### Computed values of volume per atom, band gap and density for crystals of four elements

The following table gives 10 crystals of four elements together with their volume per atom, band gap and density, as obtained from r2SCAN calculations run in VASP. Unlike the other columns, the mean atomic mass needs no calculation of this kind, since it is fixed by the formula. Calculations of this kind do not tell us whether all of these crystals can actually be made, and some of them exist only on paper.

```
crystal	structure	volume per atom (Å³)	mean atomic mass (u)	band gap (eV)	density (g/cm³)
Sc2AlGaO6	R3	10.408	28	4.89	4.509
YSc2In2N5	C2/m	12.594	48	1.82	6.309
Ba2TaAlO6	P4/mmm	12.870	58	1.27	7.465
Al5InSb4As2	P3m1	28.195	74	0.70	4.351
SrCa2SbN	P4/mmm	24.698	61	0.55	4.082
AlIn2AsN4	I-4	14.143	48	0.50	5.688
HfTiCN	Pm	11.001	63	0.00	9.523
AlWAsC	P3m1	16.032	74	0.00	7.710
Ru2Mo2CN3	P3m1	10.412	56	0.00	8.932
AlIn2As2N	Imm2	21.197	70	0.00	5.490
```

If you sort the table by mean atomic mass, you will find that a higher mean atomic mass generally means a larger volume per atom. One exception is worth pointing out: HfTiCN has a higher mean atomic mass than AlIn2AsN4 (63 u against 48 u), but its volume per atom is smaller, 11.001 Å³ compared with 14.143 Å³. The volume per atom ranges from 10.408 Å³ for Sc2AlGaO6 up to 28.195 Å³ for Al5InSb4As2.